The table lists the density, lattice parameter a and formation energy of 15 crystals of space group I2_12_12_1, calculated with PET-OMat-S in UPET.

| crystal | density (g/cm³) | a (Å) | formation energy (eV/atom) |
|---|---|---|---|
| Sr2Au3PdGe4 | 8.895 | 6.44 | -0.549 |
| AlCuTeS | 4.512 | 5.73 | -0.520 |
| ZnAlPdPt5 | 16.195 | 5.55 | -0.512 |
| Al3InAs2P2 | 3.613 | 5.72 | -0.461 |
| Al3AgAsPTe2 | 4.316 | 5.84 | -0.418 |
| MgZnC2N4 | 2.522 | 5.50 | -0.395 |
| GaBP2 | 3.755 | 5.02 | -0.253 |
| In4As3P | 5.149 | 6.13 | -0.230 |
| InCuPI | 5.028 | 5.81 | -0.192 |
| ZnGeAsP | 4.611 | 5.59 | -0.182 |
| In2SbAs | 5.373 | 6.42 | -0.164 |
| ZnHg2Te3 | 7.680 | 4.51 | -0.156 |
| MgSiSbAs | 3.787 | 6.14 | -0.138 |
| CdSnAsP | 5.025 | 6.06 | -0.112 |
| GeSn2Pb | 6.124 | 6.55 | 0.132 |

We see no clear link between the lattice parameter a and the formation energy among these crystals. Averaged over the 4 crystals that contain aluminium, the formation energy is -0.478 eV/atom. For the rest it is -0.204 eV/atom.